Survey of maximum atomic spin moments across crystals of space group Fmmm that contain manganese

Listed below are the maximum atomic spin moments of 7 crystals of space group Fmmm that contain manganese, as obtained from calculations at the PBE level with Quantum ESPRESSO. The column for mean atomic mass is derived from the chemical formulae rather than from the calculations.

| crystal | mean atomic mass (u) | max. spin moment of an atom (μB) |
|---|---|---|
| Mn2AlIn3Co2 | 74.9 | 3.2 |
| MnFe3Co2Ni2 | 57.2 | 3.1 |
| MnFe2Co2 | 56.9 | 2.4 |
| MnFe2 | 55.5 | 2.3 |
| Mn | 54.9 | 1.4 |
| Mn2Al3InCo2 | 52.9 | 2.0 |
| MnFeB | 40.5 | 1.9 |

The data suggest a general tendency: where the mean atomic mass is higher, the maximum atomic spin moment is usually larger too. An exception is Mn. Its mean atomic mass (54.9 u) is higher than that of Mn2Al3InCo2 (52.9 u), yet its maximum atomic spin moment, 1.4 μB, is smaller than the 2.0 μB of Mn2Al3InCo2.